**Crystals that contain fluorine: computed density and mean nearest-neighbour distance**

In the following table, 10 crystals that contain fluorine are compared by their density and mean nearest-neighbour distance, each value calculated with SevenNet-l3i5 in SevenNet.

| crystal | structure | density (g/cm³) | mean nearest-neighbour distance (Å) |
|---|---|---|---|
| RbNiF3 | cubic perovskite | 4.725 | 2.2387 |
| NiF3 | R-3c | 4.111 | 1.9227 |
| PbHF | half-Heusler | 7.428 | 2.5455 |
| Rb3TiF7 | P4/mbm | 3.497 | 2.2666 |
| Cs2HgPbF6 | P4/mmm | 5.938 | 2.5417 |
| CuSnF6 | R-3 | 4.355 | 2.0118 |
| Cs2NaCoF6 | R-3m | 4.439 | 2.1878 |
| GaF3 | R-3c | 4.222 | 1.9199 |
| RbBrF6 | R-3 | 3.449 | 2.0452 |
| Dy2CF2 | P-3m1 | 8.326 | 2.4081 |

Dy2CF2 has the highest density in the table, 8.326 g/cm³, and RbBrF6 the lowest density, 3.449 g/cm³. Where the mean nearest-neighbour distance is larger, the density is mostly higher too.

Against this trend, Rb3TiF7 has a larger mean nearest-neighbour distance than CuSnF6 (2.2666 Å and 2.0118 Å), but a density that is lower, 3.497 g/cm³ as opposed to 4.355 g/cm³. A mean density of 3.890 g/cm³ is found for the 3 crystals that contain rubidium, compared with 5.546 g/cm³ for the others.